Calculated formation energy and density of crystals that contain hydrogen

The table lists the formation energy and density of 9 crystals that contain hydrogen, calculated with PBE+D3(BJ) in ABINIT 10.8.3. The mean atomic mass is not a calculated result but follows directly from the chemical formula.

\begin{tabular}{lrrrr}
\hline
crystal & structure & formation energy (eV/atom) & mean atomic mass (u) & density (g/cm³) \\
\hline
LiHO & P4/nmm & -1.6039 & 8 & 1.57 \\
AlHO2 & Pmmn & -2.2913 & 15 & 3.09 \\
AlHO2 & Pnnm & -2.3224 & 15 & 3.58 \\
K2CaH2I2 & P4/mmm & -1.1126 & 53 & 2.79 \\
K2CaH2Cl2 & P4/mmm & -1.3532 & 27 & 1.75 \\
AlHO2 & Cmc2\_1 & -2.3426 & 15 & 3.12 \\
AlHO2 & Pmn2\_1 & -2.3303 & 15 & 3.52 \\
AlHO2 & Pnma & -2.3507 & 15 & 3.38 \\
K2CaH2Br2 & P4/mmm & -1.2581 & 40 & 2.37 \\
\hline
\end{tabular}

AlHO2 (Pnnm) shows the highest density in the table (3.58 g/cm³), while LiHO shows the lowest density (1.57 g/cm³). A higher formation energy tends to go with a lower density, although not in every case. Take K2CaH2I2 and LiHO. The formation energy of K2CaH2I2 is higher, -1.1126 eV/atom against -1.6039 eV/atom, but its density, 2.79 g/cm³, is higher than that of LiHO, 1.57 g/cm³. Likewise, AlHO2 (Pnnm) and AlHO2 (Cmc2_1) do not follow the pattern. With -2.3224 eV/atom, AlHO2 (Pnnm) has the higher formation energy of the two, compared with -2.3426 eV/atom for AlHO2 (Cmc2_1), yet the density of AlHO2 (Pnnm) (3.58 g/cm³) is higher than that of AlHO2 (Cmc2_1) (3.12 g/cm³). Averaged over the 5 crystals that contain aluminium, the density is 3.34 g/cm³, compared with 2.12 g/cm³ for the remaining entries. In the series K2CaH2Cl2 1.75 g/cm³, K2CaH2Br2 2.37 g/cm³, K2CaH2I2 2.79 g/cm³, where one element moves down its group of the periodic table, the density rises at each step.